## Lattice parameter c, density and Fermi velocity of crystals of the WC type

The table below lists the lattice parameter c, density and Fermi velocity of 9 crystals of the WC type, all calculated with rVV10 in VASP 6.6.1.

```json
[
  {"crystal": "BN", "c (Å)": 2.242, "density (g/cm³)": 3.40, "mean Fermi velocity (×10⁵ m/s)": 8.446},
  {"crystal": "WP", "c (Å)": 3.231, "density (g/cm³)": 11.89, "mean Fermi velocity (×10⁵ m/s)": 6.326},
  {"crystal": "VAl", "c (Å)": 4.412, "density (g/cm³)": 4.45, "mean Fermi velocity (×10⁵ m/s)": 3.571},
  {"crystal": "FePt", "c (Å)": 4.394, "density (g/cm³)": 14.39, "mean Fermi velocity (×10⁵ m/s)": 3.560},
  {"crystal": "FePd", "c (Å)": 4.357, "density (g/cm³)": 9.49, "mean Fermi velocity (×10⁵ m/s)": 3.182},
  {"crystal": "FeNi", "c (Å)": 4.147, "density (g/cm³)": 8.31, "mean Fermi velocity (×10⁵ m/s)": 3.136},
  {"crystal": "VMn", "c (Å)": 4.391, "density (g/cm³)": 6.98, "mean Fermi velocity (×10⁵ m/s)": 2.565},
  {"crystal": "TiV", "c (Å)": 4.611, "density (g/cm³)": 5.27, "mean Fermi velocity (×10⁵ m/s)": 2.378},
  {"crystal": "HfV", "c (Å)": 4.518, "density (g/cm³)": 10.16, "mean Fermi velocity (×10⁵ m/s)": 2.250}
]
```

Of the crystals listed, FePt has the highest density, 14.39 g/cm³, and BN the lowest, 3.40 g/cm³. Knowing the density of a crystal in this table tells us little about its Fermi velocity.